### Minimum direct gaps for a set of crystals that contain selenium

Calculations with HSE06 in VASP 6.6.1 gave the minimum direct gaps of 14 crystals that contain selenium, which are listed in the table. All crystal structures came from an earlier relaxation with r2SCAN. No calculation was needed for the mean atomic mass, which followed from the formula.

| crystal | mean atomic mass (u) | minimum direct gap (eV) |
|---|---|---|
| BeSe (rock salt) | 43.99 | 4.113 |
| CsLaSe2 (R-3m) | 107.44 | 3.305 |
| GaAuSiSe4 (I-4) | 87.24 | 2.142 |
| ScTlSe2 (R-3m) | 101.82 | 2.015 |
| Cd3SeS2 (Cm) | 80.05 | 1.853 |
| Bi2Se3 (Pnma) | 130.97 | 1.598 |
| Mg4HfTiSe8 (P222_1) | 68.24 | 1.566 |
| CdSe (zinc blende) | 95.69 | 1.503 |
| PbSe2 (Pbcn) | 121.71 | 0.861 |
| Cd5HgTe4Se2 (P3m1) | 119.25 | 0.795 |
| Cd2HgSe3 (P3m1) | 110.39 | 0.789 |
| SnPb2Te2Se (P-3m1) | 144.55 | 0.741 |
| Pb3TeSe2 (P2/m) | 151.19 | 0.642 |
| Cd2HgTe2Se (P3m1) | 126.60 | 0.449 |

Of all entries, BeSe had the largest minimum direct gap, at 4.113 eV, and Cd2HgTe2Se the smallest, at 0.449 eV. Where the minimum direct gap was larger, the mean atomic mass was mostly lower. CsLaSe2 and Mg4HfTiSe8 did not fit this. The minimum direct gap of CsLaSe2 was larger (3.305 eV against 1.566 eV), but its mean atomic mass, 107.44 u, was higher than the 68.24 u of Mg4HfTiSe8. Likewise, Bi2Se3 had a larger minimum direct gap than Cd2HgSe3, 1.598 eV compared with 0.789 eV. Its mean atomic mass, at 130.97 u, was nevertheless higher than the 110.39 u recorded for Cd2HgSe3. Some of the crystals listed here exist only on paper. The calculations did not establish whether each of them can be made.